Crystals of four elements, mean nearest-neighbour distance, density and band gap

The table lists mean nearest-neighbour distance, density and band gap for 11 crystals of four elements, calculated with r2SCAN in the unnamed plane-wave code. Mean atomic masses are taken from the formulas, not from the calculations.

| crystal | structure | mean atomic mass (u) | mean nearest-neighbour distance (Å) | density (g/cm³) | band gap (eV) |
|---|---|---|---|---|---|
| LuSc2AlO6 | R3 | 39 | 1.991 | 5.71 | 4.9 |
| ZrHfTi2O8 | P2 | 41 | 1.949 | 5.34 | 3.3 |
| Rb2KNb3O9 | P3m1 | 42 | 2.066 | 5.20 | 2.9 |
| SrCaSn2O6 | I-42m | 46 | 2.142 | 5.95 | 2.8 |
| AlGaIn2N4 | P2_1 | 48 | 1.962 | 6.09 | 1.2 |
| MgZnCd2S4 | Pmmm | 55 | 2.640 | 4.89 | 0.7 |
| MgCdPb2P4 | I-4 | 84 | 2.568 | 5.24 | 0.3 |
| ScZrGa2Ge2 | Amm2 | 70 | 2.792 | 6.51 | 0.0 |
| In4SbAs2P | Cm | 95 | 2.624 | 5.38 | 0.0 |
| InNiPdSb | Pmn2_1 | 100 | 2.593 | 9.15 | 0.0 |
| Ti2Ta3NbN6 | P-6m2 | 68 | 2.169 | 11.01 | 0.0 |

Mean nearest-neighbour distance ranges from 1.949 Å for ZrHfTi2O8 to 2.792 Å for ScZrGa2Ge2. As a tendency, mean nearest-neighbour distance is smaller in crystals whose band gap is larger. One exception: MgZnCd2S4, with band gap 0.7 eV, has a mean nearest-neighbour distance of 2.640 Å, while Ti2Ta3NbN6, with band gap 0.0 eV, has 2.169 Å. So MgZnCd2S4 has the larger band gap but its mean nearest-neighbour distance is larger.